For 11 crystals of space group I4/mcm I computed the volume per atom, density, formation energy and minimum direct gap with PBEsol in GPAW 26.7.0. The table gives the results.

```
crystal  volume per atom (Å³)  density (g/cm³)  formation energy (eV/atom)  minimum direct gap (eV)
K3SeO4F                 16.72             3.08                       -1.73                     4.18
SrHfO3                  13.59             7.68                       -3.41                     4.12
CaZrO3                  12.95             4.60                       -3.33                     3.73
Sr3TiO5                 14.89             4.84                       -2.99                     3.01
Ca3TiO5                 12.93             3.54                       -2.99                     2.93
Ba3TiO5                 17.33             5.75                       -2.94                     2.65
NaGaS2                  19.70             3.31                       -0.95                     2.58
CaTiO3                  11.12             4.06                       -3.21                     2.37
NaAlTe2                 27.85             4.55                       -0.65                     1.24
NaInTe2                 29.89             5.46                       -0.56                     0.71
ZrZnO3                  12.23             5.56                       -2.26                     0.66
```

The largest volume per atom I found is that of NaInTe2 (29.89 Å³). The smallest volume per atom is that of CaTiO3 (11.12 Å³). Most crystals with a higher formation energy also have a larger volume per atom. One exception is ZrZnO3: its formation energy is higher than that of SrHfO3 (-2.26 eV/atom against -3.41 eV/atom), yet its volume per atom is smaller (12.23 Å³ against 13.59 Å³). The mean volume per atom is 13.97 Å³ for the 8 crystals that contain oxygen and 25.81 Å³ for the remaining ones. I see a steady rise in the volume per atom along Ca3TiO5 12.93 Å³, Sr3TiO5 14.89 Å³, Ba3TiO5 17.33 Å³, a series in which one element moves down its group.